## Comparing crystals that contain aluminium by band gaps

In this example, the unnamed code and HSE06 were used to calculate the band gaps for 13 crystals that contain aluminium, and the results are collected in the table below. Only the mean atomic mass is not calculated here. It is simply derived from the formula of each crystal.

| crystal | structure | band gap (eV) | mean atomic mass (u) |
|---|---|---|---|
| LiAlO2 | R-3m | 8.5 | 16.48 |
| AlN | rock salt | 6.1 | 20.49 |
| AlN | wurtzite | 5.6 | 20.49 |
| Al4C3 | R-3m | 2.2 | 20.57 |
| AlP | zinc blende | 2.3 | 28.98 |
| AlP | wurtzite | 2.7 | 28.98 |
| GaAlN2 | P3m1 | 4.2 | 31.18 |
| TiAl3 | I4/mmm | 0.0 | 32.20 |
| Al2GaP3 | I-4m2 | 2.3 | 36.10 |
| Al2GaP3 | Imm2 | 2.3 | 36.10 |
| Al4SbP3 | P-4m2 | 1.3 | 40.33 |
| Al2InAs3 | Imm2 | 1.9 | 65.59 |
| AlSb | zinc blende | 1.8 | 74.37 |

Next, compare mean atomic mass and band gap. In this table, a higher mean atomic mass usually goes along with a smaller band gap. Exceptions do occur, such as GaAlN2 compared with Al4C3. With 31.18 u against 20.57 u, GaAlN2 has the higher mean atomic mass, but its band gap (4.2 eV) is larger than that of Al4C3 (2.2 eV). A quick scan shows that the band gap ranges from 0.0 eV for TiAl3 up to 8.5 eV for LiAlO2.